Table of lattice parameter a, Poisson's ratio and linear thermal expansion coefficient at 300 K for crystals of the NiAs type

The lattice parameter a, Poisson's ratio and linear thermal expansion coefficient at 300 K of 12 crystals of the NiAs type follow. They were calculated with UPET, using PET-OMAD-S.

```json
[
  {"crystal": "CdS", "a (Å)": 3.812, "Poisson's ratio": 0.4053, "linear thermal expansion at 300 K (×10⁻⁶/K)": 20},
  {"crystal": "PtPb", "a (Å)": 4.302, "Poisson's ratio": 0.3958, "linear thermal expansion at 300 K (×10⁻⁶/K)": 19},
  {"crystal": "BaO", "a (Å)": 3.765, "Poisson's ratio": 0.3256, "linear thermal expansion at 300 K (×10⁻⁶/K)": 17},
  {"crystal": "PdTe", "a (Å)": 4.175, "Poisson's ratio": 0.3972, "linear thermal expansion at 300 K (×10⁻⁶/K)": 13},
  {"crystal": "NiAs", "a (Å)": 3.607, "Poisson's ratio": 0.3641, "linear thermal expansion at 300 K (×10⁻⁶/K)": 13},
  {"crystal": "RhTe", "a (Å)": 4.029, "Poisson's ratio": 0.3749, "linear thermal expansion at 300 K (×10⁻⁶/K)": 13},
  {"crystal": "TiAs", "a (Å)": 3.552, "Poisson's ratio": 0.2970, "linear thermal expansion at 300 K (×10⁻⁶/K)": 12},
  {"crystal": "VAs", "a (Å)": 3.227, "Poisson's ratio": 0.2263, "linear thermal expansion at 300 K (×10⁻⁶/K)": 10},
  {"crystal": "CoSb", "a (Å)": 3.831, "Poisson's ratio": 0.2832, "linear thermal expansion at 300 K (×10⁻⁶/K)": 9},
  {"crystal": "NbN", "a (Å)": 2.960, "Poisson's ratio": 0.2559, "linear thermal expansion at 300 K (×10⁻⁶/K)": 6},
  {"crystal": "NbC", "a (Å)": 3.075, "Poisson's ratio": 0.2784, "linear thermal expansion at 300 K (×10⁻⁶/K)": 5},
  {"crystal": "TaN", "a (Å)": 2.899, "Poisson's ratio": 0.2532, "linear thermal expansion at 300 K (×10⁻⁶/K)": 5}
]
```

There is a positive tendency. Where the linear thermal expansion coefficient at 300 K is larger, the Poisson's ratio is mostly higher too. Compare VAs and NbC. The linear thermal expansion coefficient at 300 K of VAs is larger: 10 ×10⁻⁶/K against 5 ×10⁻⁶/K. But its Poisson's ratio is lower: 0.2263 against 0.2784. Likewise, the linear thermal expansion coefficient at 300 K of BaO, 17 ×10⁻⁶/K, is larger than that of PdTe, 13 ×10⁻⁶/K. The Poisson's ratio of BaO is lower, however: 0.3256 compared with 0.3972.